### Crystals of space group Fm-3m that contain fluorine: lattice parameter a and minimum direct gap

We begin with a table of 11 crystals of space group Fm-3m that contain fluorine and their lattice parameter a and minimum direct gap. The values come from calculations with vdW-DF-cx, carried out in SIESTA 5.4.2. We should keep in mind that the mean atomic mass is taken from the formula. It is not a calculated result.

| crystal | a (Å) | mean atomic mass (u) | minimum direct gap (eV) |
|---|---|---|---|
| Cs2NaYF6 | 9.0898 | 49 | 7.2 |
| Rb2NaYF6 | 8.9342 | 40 | 6.8 |
| CaZrF6 | 8.5640 | 31 | 6.8 |
| CaHfF6 | 8.5298 | 42 | 7.5 |
| CaSnF6 | 8.5285 | 34 | 5.1 |
| Rb2NaRhF6 | 8.4970 | 41 | 1.9 |
| NaTl2RhF6 | 8.4952 | 65 | 1.7 |
| K2NaRhF6 | 8.3923 | 32 | 1.9 |
| CaTiF6 | 8.2834 | 25 | 4.8 |
| K2NiF6 | 8.1345 | 28 | 1.6 |
| Na2NiF6 | 7.6146 | 24 | 1.4 |

Of all the crystals listed, Cs2NaYF6 has the largest lattice parameter a, at 9.0898 Å. The smallest lattice parameter a belongs to Na2NiF6, at 7.6146 Å. There is a tendency in the table for the minimum direct gap to be larger where the lattice parameter a is larger. We should not read too much into this tendency. For Rb2NaYF6 the lattice parameter a is 8.9342 Å and for CaHfF6 it is 8.5298 Å, so Rb2NaYF6 has the larger lattice parameter a. Its minimum direct gap, however, is smaller, at 6.8 eV against 7.5 eV. NaTl2RhF6 and CaTiF6 also go against the tendency. NaTl2RhF6 has the larger lattice parameter a of the two, 8.4952 Å compared with 8.2834 Å, but its minimum direct gap of 1.7 eV is smaller than the 4.8 eV of CaTiF6.

It should be kept in mind that these calculations say nothing about whether every crystal here can be made. Some are known only as calculated structures.